Calculated minimum direct gap and volume per atom of crystals of four elements

Using CP2K at the PBEsol level, we have calculated the minimum direct gap and volume per atom of 8 crystals of four elements. The results are collected in the table below. The mean atomic mass requires no calculation, as it is fixed by the chemical formula.

| crystal | minimum direct gap (eV) | volume per atom (Å³) | mean atomic mass (u) |
|---|---|---|---|
| YTaNi2Sn2 (R3m) | 0.8 | 19.385 | 104.1 |
| GaInBi2O6 (P-6m2) | 1.7 | 14.771 | 69.8 |
| Sr2NbSbO6 (I4/m) | 1.3 | 14.418 | 48.6 |
| Mg2GeSnS6 (R3) | 1.0 | 20.481 | 43.2 |
| BaCaTi2O6 (Amm2) | 2.4 | 12.242 | 36.9 |
| CaTi2SnO6 (P4/mmm) | 1.0 | 11.774 | 35.1 |
| Si2GeSnO8 (Imm2) | 2.1 | 9.536 | 31.3 |
| CaZnC2O6 (R-3) | 5.0 | 10.814 | 22.5 |

CaZnC2O6 shows the largest minimum direct gap of the set (5.0 eV). At the other end lies YTaNi2Sn2, with 0.8 eV. In broad terms, the minimum direct gap tends to be smaller where the volume per atom is larger.

Comparing GaInBi2O6 with CaTi2SnO6 illustrates a departure from the trend. With a volume per atom of 14.771 Å³ against 11.774 Å³, GaInBi2O6 might be expected to follow the pattern, yet its minimum direct gap of 1.7 eV is larger than the 1.0 eV found for CaTi2SnO6. The mean minimum direct gap is 2.8 eV for the 3 crystals that contain calcium and 1.4 eV for all others.